Computed band gap and ionisation energy in a set of films with (10-10) faces

The table below lists band gap and ionisation energy for 9 films with (10-10) faces, calculated with HSE06@PBE in GPAW 26.7.0. Structural relaxation had been carried out earlier with LDA, not with the method of these calculations.

```
crystal,crystal structure,film,band gap (eV),ionisation energy (eV)
Cs2ZrF6(10-10),P-3m1,21.4 Å,8.51,9.05
SiC(10-10),P6_3mc,"8.0 Å, H-capped",3.78,5.65
GaInO3(10-10),P6_3/mmc,8.6 Å,2.86,7.33
AlP(10-10),wurtzite,10.0 Å,2.58,6.16
CdTe(10-10),wurtzite,7.9 Å,2.15,5.62
GaP(10-10),wurtzite,9.9 Å,2.09,5.62
InP(10-10),wurtzite,14.2 Å,1.73,5.49
GaAs(10-10),wurtzite,10.3 Å,1.67,5.22
SiGe3(10-10),P6_3mc,"10.2 Å, H-capped",1.46,4.76
```

Among these crystals the ionisation energy is highest for Cs2ZrF6(10-10) (9.05 eV) and lowest for SiGe3(10-10) (4.76 eV). In general, the band gap is larger where the ionisation energy is higher. Against the tendency, GaInO3(10-10) shows a higher ionisation energy than SiC(10-10) (7.33 eV against 5.65 eV) together with a smaller band gap (2.86 eV against 3.78 eV).